Table of volume per atom and density for crystals of space group P6/mmm

For 8 crystals of space group P6/mmm, volume per atom and density were computed with PBE, using VASP 6.6.1, and are collected below. Mean atomic mass comes from the chemical formula, not from the calculations.

| crystal | mean atomic mass (u) | volume per atom (Å³) | density (g/cm³) |
|---|---|---|---|
| TaN2 | 69.7 | 9.40 | 12.3 |
| InO5 | 32.5 | 10.72 | 5.0 |
| RhGe2 | 82.7 | 16.45 | 8.3 |
| Ga2Sb | 87.1 | 22.62 | 6.4 |
| W2Cl3 | 94.8 | 26.41 | 6.0 |
| In3Sb2As | 110.5 | 26.52 | 6.9 |
| SnSe5 | 85.6 | 26.72 | 5.3 |
| Sr2Y | 88.0 | 43.42 | 3.4 |

- Sr2Y has the largest volume per atom of the set, 43.42 Å³, while the smallest volume per atom is that of TaN2, 9.40 Å³.
- There is a general tendency for a larger volume per atom to come with a higher mean atomic mass.
- Compared with W2Cl3, SnSe5 has a larger volume per atom, 26.72 Å³ against 26.41 Å³, and nevertheless a lower mean atomic mass, 85.6 u against 94.8 u.
- One more exception: Sr2Y has a larger volume per atom than In3Sb2As (43.42 Å³ against 26.52 Å³), and yet its mean atomic mass of 88.0 u is lower than In3Sb2As's 110.5 u.